### Table of density and density of states near the Fermi level for a set of crystals of three elements

Calculations with PBE in CP2K have now been completed for 16 crystals of three elements, and the table presents the resulting density and density of states near the Fermi level.

| crystal | structure | density (g/cm³) | DOS within 0.2 eV of the Fermi level (states/eV per atom) |
|---|---|---|---|
| Al2Cd3Pt3 | Pmm2 | 10.98 | 0.315 |
| NiAuSn2 | P-6m2 | 9.87 | 0.440 |
| NbNi6Mo | P-6m2 | 9.23 | 0.724 |
| YRh2Ge2 | I4/mmm | 8.15 | 0.514 |
| AlGaCu6 | Pmm2 | 7.82 | 0.333 |
| NbWSi4 | Amm2 | 7.43 | 0.583 |
| YPd2Si2 | I4/mmm | 6.88 | 0.492 |
| InAuTe2 | R3m | 6.71 | 0.239 |
| CuBiH4 | Cmmm | 6.55 | 0.190 |
| La2NiO4 | I4/mmm | 6.49 | 0.358 |
| Al2CuAg | Heusler | 6.09 | 0.404 |
| YNiC2 | Amm2 | 5.81 | 0.323 |
| In2BSb3 | Imm2 | 5.64 | 0.080 |
| In4As3N | P-43m | 5.58 | 0.099 |
| ZrTiSi2 | P2_1/m | 4.92 | 0.306 |
| SiGeSn | Imm2 | 4.59 | 0.082 |

The table shows a tendency for density of states near the Fermi level and density to increase together, though not without exceptions. One departure from the trend concerns YPd2Si2 and Al2Cd3Pt3. With a density of states near the Fermi level of 0.492 states/eV per atom, YPd2Si2 lies above Al2Cd3Pt3 at 0.315 states/eV per atom, but its density, 6.88 g/cm³, is lower than that of Al2Cd3Pt3, 10.98 g/cm³. A similar departure is observed when NbWSi4 is compared with NiAuSn2. The density of states near the Fermi level is higher for NbWSi4 (0.583 states/eV per atom) than for NiAuSn2 (0.440 states/eV per atom), whereas the density of NbWSi4 (7.43 g/cm³) is lower than that of NiAuSn2 (9.87 g/cm³). The 3 crystals that contain indium have a mean density of states near the Fermi level of 0.139 states/eV per atom, compared with 0.390 states/eV per atom for the others. Among all entries, the density of states near the Fermi level is highest for NbNi6Mo, with 0.724 states/eV per atom, and lowest for In2BSb3, with 0.080 states/eV per atom.